Films that contain cadmium and their calculated electron affinity and mean nearest-neighbour distance

The electron affinity and mean nearest-neighbour distance given below for 12 films that contain cadmium come from calculations with PBE in Quantum ESPRESSO 7.5.

```
crystal,crystal structure,film,electron affinity (eV),mean nearest-neighbour distance (Å)
CdPbTeSe(11-20),R3m,4.4 Å,3.217,2.71
CdSb(001),Pbca,4.4 Å,3.432,2.78
CdPbSeS(11-20),R3m,8.3 Å,3.508,2.62
MgCdTe2(11-20),P3m1,9.3 Å,3.661,2.78
CdTe(110),–,"12 Å, Te at the surface",4.039,2.83
CdHgTeS(11-20),–,"8 Å, Te at the surface",4.135,2.58
Cd2AsCl(11-20),P3m1,9.0 Å,4.357,2.59
CdSe(110),zinc blende,8.8 Å,4.393,2.63
MgZnCdO3(11-20),P3m1,10.1 Å,4.399,1.99
Cd4Se3S(010),Cm,10.8 Å,4.411,2.59
Zn3CdO4(11-20),P3m1,8.4 Å,4.894,1.98
MgZn4CdO6(010),Cm,10.0 Å,4.990,1.97
```

There is a general tendency for the electron affinity to be smaller where the mean nearest-neighbour distance is larger. CdTe(110) and CdPbTeSe(11-20) go against this tendency: with a mean nearest-neighbour distance of 2.83 Å, CdTe(110) exceeds CdPbTeSe(11-20) (2.71 Å) in this respect, yet its electron affinity, 4.039 eV, is larger than that of CdPbTeSe(11-20), 3.217 eV. Of all the crystals listed, CdTe(110) has the largest mean nearest-neighbour distance (2.83 Å) and MgZn4CdO6(010) the smallest (1.97 Å). CdPbSeS(11-20) and Cd2AsCl(11-20) differ little in mean nearest-neighbour distance, at 2.62 Å and 2.59 Å, but clearly in electron affinity, at 3.508 eV and 4.357 eV.